A table of effective electron mass and minimum direct gap for crystals of space group Cm

For 8 crystals of space group Cm, the effective electron mass and minimum direct gap given below were calculated with PBE+D3 in CP2K. The calculations rest on structures relaxed earlier with PBE. Unlike the other columns, the mean atomic mass comes from the formula, not from the calculations.

| crystal | mean atomic mass (u) | electron mass (mₑ) | minimum direct gap (eV) |
|---|---|---|---|
| GaInS3 | 56 | 0.21 | 0.9 |
| AlGaIn2O6 | 42 | 0.20 | 1.3 |
| AlGa5N6 | 38 | 0.18 | 2.0 |
| AlGaIn2S6 | 52 | 0.17 | 1.3 |
| AlGaIn2Se6 | 80 | 0.17 | 0.7 |
| Bi3SbTe5Se | 147 | 0.14 | 0.5 |
| Cd3HgSe2S2 | 95 | 0.04 | 0.3 |
| Al2Ga2InAs5 | 68 | 0.04 | 0.5 |

Ordered by mean atomic mass, the crystals fall roughly into the reverse order of minimum direct gap. AlGaIn2Se6 is an exception: its mean atomic mass is higher than that of Al2Ga2InAs5 (80 u against 68 u), yet its minimum direct gap is larger (0.7 eV against 0.5 eV). Crystals that contain selenium, 3 in number, average 0.5 eV in minimum direct gap, while the remainder average 1.2 eV.